Calculated formation energy and net spin moment per atom for a set of crystals of four elements

We report the formation energy and net spin moment per atom of 13 crystals of four elements. All values were obtained from PBE calculations performed with GPAW.

\begin{tabular}{lrrr}
\hline
crystal & structure & formation energy (eV/atom) & net moment per atom (μB) \\
\hline
HfV3Si3Ge & Pm & -0.38 & 0.12 \\
Sr2MnSnO6 & P-3m1 & -2.08 & 0.30 \\
La2AlRuO6 & I4/m & -2.64 & 0.10 \\
BaCoCO2 & P4/mmm & -0.53 & 0.16 \\
ZrCo2SnH6 & Amm2 & -0.05 & 0.05 \\
TiVPb2O6 & P4/mmm & -2.03 & 0.10 \\
Rb2KCrF6 & Fm-3m & -2.81 & 0.30 \\
MnFeCo3Ni3 & P4mm & -0.03 & 1.51 \\
HfTiV2O8 & Immm & -2.69 & 0.17 \\
NbMn2AlS6 & R3 & -0.77 & 0.60 \\
FeCuSn2O6 & R3 & -1.21 & 0.50 \\
MnCoNiS4 & Imma & -0.53 & 0.33 \\
HfInFe2Sb & I4mm & 0.17 & 0.00 \\
\hline
\end{tabular}

The largest net spin moment per atom in the table, 1.51 μB, belongs to MnFeCo3Ni3, and the smallest, 0.00 μB, to HfInFe2Sb. The net spin moment per atom and the formation energy do not appear to be correlated in any systematic way for these crystals. The 4 crystals that contain manganese have a mean net spin moment per atom of 0.69 μB, compared with 0.17 μB for the remaining entries.